# The density of states near the Fermi level, degree of spin polarisation near the Fermi level and maximum atomic spin moment of crystals that contain strontium

The table below holds the density of states near the Fermi level, degree of spin polarisation near the Fermi level and maximum atomic spin moment of 15 crystals that contain strontium. All values were calculated with PBEsol in VASP. All structures used here had previously been relaxed with PBE.

\begin{tabular}{lrrr}
\hline
crystal & DOS within 0.2 eV of the Fermi level (states/eV per atom) & degree of spin polarisation (\%) & max. spin moment of an atom (μB) \\
\hline
BaSrRuPbO6 (I-4) & 0.24 & 25 & 1.63 \\
SrFe2SnO6 (P4/mmm) & 0.32 & 1 & 2.83 \\
SrCaVO4 (I4mm) & 0.32 & 83 & 0.76 \\
SrMgVO4 (I4mm) & 0.34 & 84 & 0.77 \\
Sr2VO4 (I4/mmm) & 0.34 & 83 & 0.74 \\
Sr2ZrFeO6 (Fm-3m) & 0.36 & 100 & 1.69 \\
Sr2MgReO6 (Fm-3m) & 0.40 & 57 & 0.64 \\
BaSrRuSnO6 (I-4) & 0.44 & 98 & 1.37 \\
SrVZnO4 (I4mm) & 0.50 & 73 & 0.61 \\
Sr2RuSnO6 (C2/m) & 0.50 & 99 & 1.38 \\
SrZrFe2O6 (P4/mmm) & 0.53 & 64 & 2.40 \\
SrCaRu2O6 (I-42m) & 0.54 & 31 & 1.25 \\
Sr2MgIrO6 (Fm-3m) & 0.58 & 1 & 0.73 \\
SrFeS2N (P4/mmm) & 0.79 & 55 & 1.54 \\
SrFeC2N (P4/mmm) & 0.80 & 48 & 0.41 \\
\hline
\end{tabular}

No evident pattern links the degree of spin polarisation near the Fermi level to the density of states near the Fermi level among these crystals.